Films that contain oxygen: band gap, ionisation energy and electron affinity

Below are the band gap, ionisation energy and electron affinity of 7 films that contain oxygen. They come from LAK calculations in VASP. Before these calculations, all structures had been relaxed with r2SCAN.

```
crystal,crystal structure,film,band gap (eV),ionisation energy (eV),electron affinity (eV)
SnO2(001),Fd-3m,4.5 Å,1.79,6.6,4.8
In2O3(0001),R-3c,9.7 Å,2.09,6.6,4.5
SnSiO4(010),Cmmm,6.4 Å,2.48,7.9,5.4
Al4GeO8(001),C2/m,22.7 Å,2.99,6.9,3.9
TaAlO4(110),I4_1md,9.2 Å,3.75,8.4,4.6
SiO2(0001),P3_221,10.9 Å,4.42,8.7,4.3
LuOF(0001),R-3m,6.2 Å,4.75,6.8,2.1
```

The largest band gap in the table belongs to LuOF(0001) (4.75 eV). The smallest band gap belongs to SnO2(001) (1.79 eV). Electron affinity and band gap mostly run in opposite directions. A larger electron affinity usually comes with a smaller band gap. SnSiO4(010) and SnO2(001) go against this trend. The electron affinity of SnSiO4(010) is larger (5.4 eV against 4.8 eV). Yet its band gap is larger: 2.48 eV against 1.79 eV.